Exercise: minimum direct gaps for a set of crystals that contain carbon

The minimum direct gaps of 7 crystals that contain carbon appear in the table that follows. They come from calculations with HSE03, carried out in the unnamed code. Before these calculations were made, each structure was relaxed using PBE. The mean atomic mass is simply worked out from the formula, and so stands apart from the calculated values.

```json
[
  {"crystal": "HfSi3C4 (P3m1)", "minimum direct gap (eV)": 1.76, "mean atomic mass (u)": 38.8},
  {"crystal": "SnC (R3m)", "minimum direct gap (eV)": 1.30, "mean atomic mass (u)": 65.4},
  {"crystal": "LiCuB2C2 (P-3m1)", "minimum direct gap (eV)": 1.77, "mean atomic mass (u)": 19.4},
  {"crystal": "SnC (P6_3mc)", "minimum direct gap (eV)": 1.34, "mean atomic mass (u)": 65.4},
  {"crystal": "HfSiC2 (P3m1)", "minimum direct gap (eV)": 1.26, "mean atomic mass (u)": 57.6},
  {"crystal": "CO2 (P4_12_12)", "minimum direct gap (eV)": 8.77, "mean atomic mass (u)": 14.7},
  {"crystal": "TiSi3C4 (P3m1)", "minimum direct gap (eV)": 1.99, "mean atomic mass (u)": 22.5}
]
```

No crystal in the table exceeds the minimum direct gap of CO2, which is 8.77 eV, and none falls below that of HfSiC2, which is 1.26 eV. Crystals with a higher mean atomic mass tend, on the whole, to have a smaller minimum direct gap. Compare SnC (P6_3mc) with HfSiC2: SnC (P6_3mc) has the higher mean atomic mass, 65.4 u as against 57.6 u, and yet its minimum direct gap (1.34 eV) is larger than that of HfSiC2 (1.26 eV).